We calculated the distance to the site's neighbours and gap between filled and empty levels of 11 lutetium-doped crystals with r2SCAN, running the calculations in VASP 6.6.1. The table gathers the results.

\begin{tabular}{lrrrr}
\hline
crystal & crystal structure & defect & mean distance to neighbours (Å) & gap between filled and empty levels (eV) \\
\hline
Cu2ZnSnS4 & I-42m & Lu-doped, cell of 32 atoms & 2.5288 & 0.0 \\
In2O3 & R-3c & Lu-doped, cell of 30 atoms & 2.2344 & 2.0 \\
PbTe & rock salt & Lu-doped, cell of 32 atoms & 3.1026 & 0.0 \\
La2O3 & Ia-3 & Lu-doped, cell of 40 atoms & 2.2900 & 3.7 \\
CdS & wurtzite & Lu-doped, cell of 36 atoms & 2.5607 & 0.0 \\
Ca2SiCO6 & R32 & Lu-doped, cell of 40 atoms & 2.2545 & 0.0 \\
BaO2 & I4/mmm & Lu-doped, cell of 24 atoms & 2.5511 & 1.7 \\
NaScO2 & I4\_1/amd & Lu-doped, cell of 32 atoms & 2.2429 & 4.0 \\
ScAl3O6 & R3 & Lu-doped, cell of 40 atoms & 2.2048 & 5.6 \\
RbLaS2 & R-3m & Lu-doped, cell of 28 atoms & 2.7590 & 2.9 \\
LaY3O6 & P3m1 & Lu-doped, cell of 40 atoms & 2.1898 & 4.5 \\
\hline
\end{tabular}

There is a tendency here, though not a strict law. A larger gap between filled and empty levels generally goes with a smaller distance to the site's neighbours. Not every pair follows this rule. Lu-doped RbLaS2 has a larger gap between filled and empty levels than Lu-doped Ca2SiCO6 (2.9 eV against 0.0 eV), yet its distance to the site's neighbours is larger: 2.7590 Å against 2.2545 Å. The largest distance to the site's neighbours belongs to Lu-doped PbTe (3.1026 Å), the smallest to Lu-doped LaY3O6 (2.1898 Å). The 7 crystals that contain oxygen have a mean distance to the site's neighbours of 2.2811 Å. For the others the mean is 2.7378 Å.